For 6 crystals of space group P4_2/mmc that contain tungsten, lattice parameter a and density of states near the Fermi level were calculated with r2SCAN in the unnamed plane-wave code and are tabulated below.

```
crystal   a (Å)  DOS within 0.2 eV of the Fermi level (states/eV per atom)
AlWMo2   4.9328                                                        0.4
Ti2AlW   4.9939                                                        1.4
ReW3     5.0044                                                        0.7
W3Mo     5.0633                                                        0.4
Ta2AlW   5.0925                                                        1.1
TaW3     5.0983                                                        0.6
```

Here the density of states near the Fermi level does not follow the lattice parameter a in any evident way.